### Calculated defect formation energy, outward shift of the neighbours and gap between filled and empty levels of point defects in crystals that contain gallium

This brief covers 6 point defects in crystals that contain gallium. Their defect formation energy, outward shift of the neighbours and gap between filled and empty levels, as listed in the table, were calculated with PBE in the unnamed plane-wave code.

| crystal | crystal structure | defect | defect formation energy (eV) | mean outward shift of neighbours (Å) | gap between filled and empty levels (eV) |
|---|---|---|---|---|---|
| GaAlN2 | Cm | Al-on-Ga antisite (site 1 of 3), cell of 48 atoms | -1.9 | -0.1 | 2.79 |
| Ga6AsP5 | Cm | Ga vacancy (site 6 of 6), cell of 35 atoms | 2.8 | 0.0 | 0.00 |
| GaB5As6 | Cm | B vacancy (site 3 of 5), cell of 35 atoms | 0.9 | -0.1 | 0.00 |
| Ga4In3As2P5 | Cm | P vacancy (site 3 of 5), cell of 27 atoms | 2.5 | -0.2 | 0.00 |
| GaAlP2 | P-4m2 | Al-on-Ga antisite, cell of 32 atoms | -0.4 | 0.0 | 1.65 |
| Sc3Al2GaN6 | R3 | Ga-on-Sc antisite, cell of 24 atoms | 2.3 | -0.1 | 2.60 |

A mean gap between filled and empty levels of 2.35 eV is found for the 3 entries that contain aluminium, as against 0.00 eV for the others. A larger gap between filled and empty levels is, for the most part, accompanied by a lower defect formation energy. The tendency does not hold for the Ga-on-Sc antisite in Sc3Al2GaN6 and the B vacancy in GaB5As6. Although the Ga-on-Sc antisite in Sc3Al2GaN6 has a larger gap between filled and empty levels (2.60 eV, against 0.00 eV for the B vacancy in GaB5As6), its defect formation energy of 2.3 eV is higher than the 0.9 eV of the B vacancy in GaB5As6. All defects are neutral, and their energies refer to atoms exchanged with the pure elements.